Below you'll find 14 crystals of space group I4_1/amd with their density of states near the Fermi level and minimum optical phonon frequency. These are calculated values. The method was PBEsol, run in the unnamed code.

```
crystal,DOS within 0.2 eV of the Fermi level (states/eV per atom),min. optical phonon at Γ (cm⁻¹)
Zn2Bi,0.434,39
Sn,0.468,45
LaGa2,0.786,51
LaGe2,0.390,56
HfCuN2,0.438,86
W2N,0.572,108
CaSi2,0.262,115
SrSi2,0.274,126
MoB2,0.424,154
Al2N,0.384,159
HfNbC2,0.271,174
Ti2N,0.411,221
ZrTiC2,0.151,228
TiNbC2,0.286,239
```

- Crystals with a higher minimum optical phonon frequency mostly have a lower density of states near the Fermi level. It is a tendency, not a strict rule.
- Compare Ti2N with CaSi2. Ti2N has the higher minimum optical phonon frequency of the two, 221 cm⁻¹ against 115 cm⁻¹. Its density of states near the Fermi level is still higher, 0.411 states/eV per atom against 0.262 states/eV per atom.
- The density of states near the Fermi level ranges from 0.151 states/eV per atom for ZrTiC2 to 0.786 states/eV per atom for LaGa2.
- The mean density of states near the Fermi level is 0.236 states/eV per atom for the 3 crystals that contain carbon. It is 0.440 states/eV per atom for all others.